Using MACE with MACE-MPA-0, the volume per atom, bulk modulus and density were calculated for 14 crystals of space group I-42d. The table shows the results.

```
crystal,volume per atom (Å³),bulk modulus (GPa),density (g/cm³)
LiCuH2,8.724,53,3.5
B2TeC,11.888,173,5.6
TiCdN2,14.110,141,5.5
Si2GeC,15.064,115,3.9
Cd2GeO4,15.073,76,5.7
GeO2,17.098,26,3.4
MgCdS2,24.609,53,3.4
ScAgS2,24.741,49,3.6
GeS2,25.342,22,3.0
In2AsP,28.017,62,5.0
InSn3,28.253,39,6.9
MgSnAs2,28.443,53,4.3
GeSe2,28.803,18,4.4
SnS2,29.734,11,3.4
```

On the whole, the bulk modulus is lower where the volume per atom is larger. In2AsP goes against this tendency. Its volume per atom is larger than that of GeO2 (28.017 Å³ against 17.098 Å³), yet its bulk modulus, 62 GPa, is higher than the 26 GPa of GeO2. Compare Si2GeC and LiCuH2 as well. The volume per atom of Si2GeC (15.064 Å³) is larger than that of LiCuH2 (8.724 Å³), while the bulk modulus of Si2GeC is higher, with 115 GPa against 53 GPa. Splitting the table, the 4 crystals that contain sulfur give a mean bulk modulus of 34 GPa and the remaining ones 76 GPa. The bulk modulus ranges from 11 GPa for SnS2 to 173 GPa for B2TeC. For GeO2 26 GPa, GeS2 22 GPa, GeSe2 18 GPa, where a single element moves down its group, the bulk modulus falls every time.